**Calculated minimum direct gap, mean nearest-neighbour distance and effective hole mass of crystals of space group P4/mmm**

The table below lists the minimum direct gap, mean nearest-neighbour distance and effective hole mass of 14 crystals of space group P4/mmm, as calculated with PBE in VASP.

\begin{tabular}{lrrr}
\hline
crystal & minimum direct gap (eV) & mean nearest-neighbour distance (Å) & hole mass (mₑ) \\
\hline
NaSnBr2F & 0.6 & 2.842 & 0.1 \\
ZrTiSn2O6 & 1.2 & 2.151 & 0.4 \\
TaAlSn2O6 & 1.2 & 2.084 & 0.4 \\
NbGaSn2O6 & 0.9 & 2.121 & 0.4 \\
Sr3Ti2PbO9 & 1.3 & 2.148 & 0.6 \\
ZrTiO4 & 1.4 & 2.142 & 0.6 \\
ScH2F & 2.2 & 1.969 & 0.7 \\
Li6Se2ICl & 3.5 & 2.614 & 0.9 \\
Sr2GaAgO4 & 1.7 & 2.146 & 1.3 \\
Na5AuSO2 & 2.2 & 2.289 & 1.5 \\
Ba4Hf5PbO15 & 3.5 & 2.263 & 1.6 \\
KYSn2O6 & 1.9 & 2.194 & 1.7 \\
Rb2LiBiCl6 & 1.5 & 2.823 & 2.1 \\
Rb2NaBiCl6 & 1.6 & 2.850 & 2.2 \\
\hline
\end{tabular}

Within this set, the largest effective hole mass belongs to Rb2NaBiCl6 (2.2 mₑ), while the smallest effective hole mass is found for NaSnBr2F (0.1 mₑ). Crystals with a larger minimum direct gap tend, on the whole, to have a larger effective hole mass as well. Li6Se2ICl departs from this tendency. Its minimum direct gap is larger than that of Rb2NaBiCl6 (3.5 eV against 1.6 eV), yet its effective hole mass is smaller (0.9 mₑ against 2.2 mₑ).